Ionisation energy, electron affinity and minimum direct gap computed for sheets that contain antimony

Calculated quantities: ionisation energy, electron affinity and minimum direct gap. Set: 14 sheets that contain antimony. Method: HSE06@PBE. Program: GPAW. The crystal structures were relaxed beforehand with PBE.

| crystal | ionisation energy (eV) | electron affinity (eV) | minimum direct gap (eV) |
|---|---|---|---|
| BSb | 4.64 | 4.0 | 0.60 |
| Sb4Se3S3 | 5.60 | 4.1 | 1.83 |
| SnSb2Te4 | 5.02 | 4.2 | 1.04 |
| GaSb3Te4Se2 | 5.11 | 4.2 | 0.94 |
| PbSb2Te4 | 5.38 | 4.2 | 1.32 |
| Bi5SbTe9 | 5.60 | 4.3 | 1.57 |
| YGeSbSe4 | 6.07 | 4.4 | 1.84 |
| GaSbTe3 | 5.00 | 4.5 | 0.79 |
| GaGeSbSe4 | 5.28 | 4.7 | 0.63 |
| GeBiSbS4 | 6.26 | 4.7 | 1.70 |
| BiSb3Se6 | 5.87 | 4.8 | 1.36 |
| Bi3SbSe6 | 6.10 | 4.9 | 1.55 |
| Bi5SbSe9 | 6.16 | 4.9 | 1.48 |
| Bi5SbS9 | 6.57 | 5.1 | 1.70 |

Of all entries, YGeSbSe4 has the largest minimum direct gap, 1.84 eV, and BSb the smallest, 0.60 eV. Crystals with a larger minimum direct gap mostly have a higher ionisation energy as well. Sb4Se3S3 and Bi5SbSe9 deviate from this tendency. Sb4Se3S3 has the larger minimum direct gap of the two (1.83 eV against 1.48 eV), yet its ionisation energy is lower than that of Bi5SbSe9 (5.60 eV against 6.16 eV). For the subset of 3 crystals that contain gallium, the average minimum direct gap is 0.79 eV. The complementary subset averages 1.45 eV.